The table lists formation energy, band gap and density for 6 crystals of space group R-3c that contain aluminium, calculated with PBE in VASP. The mean atomic mass is derived from the formula alone.

```
crystal   formation energy (eV/atom)  band gap (eV)  density (g/cm³)  mean atomic mass (u)
Al5Cu                         0.0132          0.000            3.482                 33.08
LuAlO3                       -3.3151          5.058            8.264                 49.99
NbAl5                        -0.2469          0.000            3.845                 37.97
VAl5                         -0.1759          0.000            3.346                 30.98
TaAl5                        -0.1966          0.000            5.350                 52.64
LaAl7Au3                     -0.5393          0.000            7.383                 83.52
```

- By and large, the crystals with the higher density are those with the lower formation energy.
- Compare Al5Cu with VAl5. With 3.482 g/cm³, Al5Cu has the higher density (against 3.346 g/cm³), yet its formation energy of 0.0132 eV/atom is higher than the -0.1759 eV/atom of VAl5.
- Density ranges from 3.346 g/cm³ for VAl5 to 8.264 g/cm³ for LuAlO3.
- Density rises at each step down the group: VAl5 3.346 g/cm³, NbAl5 3.845 g/cm³, TaAl5 5.350 g/cm³.

The PBE band gaps are usually smaller than measured values.